For this table we took 12 crystals of space group P4/mmm and ran r2SCAN calculations in the unnamed plane-wave code to get their basal-plane product of resistivity and mean free path and formation energy.

\begin{tabular}{lrr}
\hline
crystal & basal-plane product of resistivity and mean free path (×10⁻¹⁶ Ω m²) & formation energy (eV/atom) \\
\hline
AlCu2Mo3 & 8.423 & 0.1222 \\
TiCu & 4.881 & -0.0390 \\
TaNb2Mo3 & 6.780 & -0.1571 \\
Pd2SiGe & 9.159 & -0.2172 \\
Ta3AlRu2 & 10.641 & -0.2937 \\
Ta2PtW & 10.091 & -0.3040 \\
InAu2Pd & 9.455 & -0.3110 \\
ZrTaGe2 & 15.096 & -0.3779 \\
Al3Co2Ru & 12.256 & -0.5951 \\
AlCuPd2 & 21.825 & -0.6277 \\
TaAlRu2 & 23.568 & -0.7502 \\
Al2RhIr & 20.122 & -1.1063 \\
\hline
\end{tabular}

TaAlRu2 stood out with the largest basal-plane product of resistivity and mean free path of the set, 23.568 ×10⁻¹⁶ Ω m², and TiCu with the smallest basal-plane product of resistivity and mean free path, 4.881 ×10⁻¹⁶ Ω m². When we lined up basal-plane product of resistivity and mean free path against formation energy, the crystals with a larger basal-plane product of resistivity and mean free path mostly had a lower formation energy, though not in every case. Take Ta3AlRu2 and InAu2Pd. Ta3AlRu2 had a larger basal-plane product of resistivity and mean free path (10.641 ×10⁻¹⁶ Ω m² vs. 9.455 ×10⁻¹⁶ Ω m²) but a higher formation energy (−0.2937 eV/atom vs. −0.3110 eV/atom), which went against the trend.